Here we compare 6 crystals of space group Pm by their Young's modulus, Poisson's ratio, mean nearest-neighbour distance and transverse speed of sound. All values come from calculations with MACE-MPA-0 in MACE.

| crystal | Young's modulus (GPa) | Poisson's ratio | mean nearest-neighbour distance (Å) | transverse speed of sound (km/s) |
|---|---|---|---|---|
| Mn2FeCo2Ni7 | 251.24 | 0.2776 | 2.498 | 3.4 |
| Ta3Nb3C4N2 | 210.55 | 0.3691 | 2.135 | 2.7 |
| Sc3Al3Ga2N8 | 178.39 | 0.3040 | 1.946 | 4.2 |
| La3Lu4YO12 | 176.99 | 0.2946 | 2.227 | 2.9 |
| PtIrSi | 121.08 | 0.4115 | 2.402 | 1.6 |
| Mg3Cd5O8 | 74.19 | 0.3663 | 2.075 | 2.3 |

Of all entries, Sc3Al3Ga2N8 has the highest transverse speed of sound, at 4.2 km/s, and PtIrSi the lowest transverse speed of sound, at 1.6 km/s. The transverse speed of sound and the Poisson's ratio tend to move in opposite directions: a higher transverse speed of sound usually comes with a lower Poisson's ratio. Ta3Nb3C4N2 runs against this tendency: its transverse speed of sound is higher than that of Mg3Cd5O8 (2.7 km/s against 2.3 km/s), yet its Poisson's ratio is higher (0.3691 against 0.3663).